### Films that contain niobium compared by mean nearest-neighbour distance, density of states near the Fermi level and surface energy

For 11 films that contain niobium, the mean nearest-neighbour distance, density of states near the Fermi level and surface energy were calculated with r2SCAN, using the unnamed plane-wave code, and the results are collected in the following table.

| crystal | crystal structure | film | mean nearest-neighbour distance (Å) | DOS within 0.2 eV of the Fermi level (states/eV per atom) | surface energy (J/m²) |
|---|---|---|---|---|---|
| NbW8(100) | I4/mmm | 14.3 Å | 2.686 | 0.69 | 4.4 |
| NbAl3(100) | I4/mmm | 3.8 Å | 2.643 | 0.85 | 2.2 |
| NbAl5Ni2(100) | I4/mmm | 7.9 Å | 2.467 | 0.33 | 1.9 |
| Nb3S4(0001) | P6_3/m | 8.4 Å | 2.426 | 0.63 | 1.2 |
| NbC(001) | rock salt | 17.9 Å | 2.200 | 0.36 | 1.5 |
| Zr3NbC2N2(11-20) | R-3m | 4.8 Å | 2.198 | 0.41 | 3.2 |
| TiNbC2(110) | P4/mmm | 11.0 Å | 2.133 | 0.32 | 1.6 |
| NbMoN2(11-20) | P-6m2 | 8.7 Å | 2.111 | 0.38 | 2.3 |
| TaNbC2(11-20) | P-6m2 | 7.4 Å | 2.077 | 0.47 | 2.5 |
| ScNbB2(100) | Pmn2_1 | 6.3 Å | 2.045 | 0.40 | 2.6 |
| TiNbO4(010) | Cmmm | 6.8 Å | 1.910 | 0.68 | 0.7 |

The mean nearest-neighbour distance ranges from 1.910 Å for TiNbO4(010) to 2.686 Å for NbW8(100). The table offers no clear connection between the mean nearest-neighbour distance of a crystal and its density of states near the Fermi level.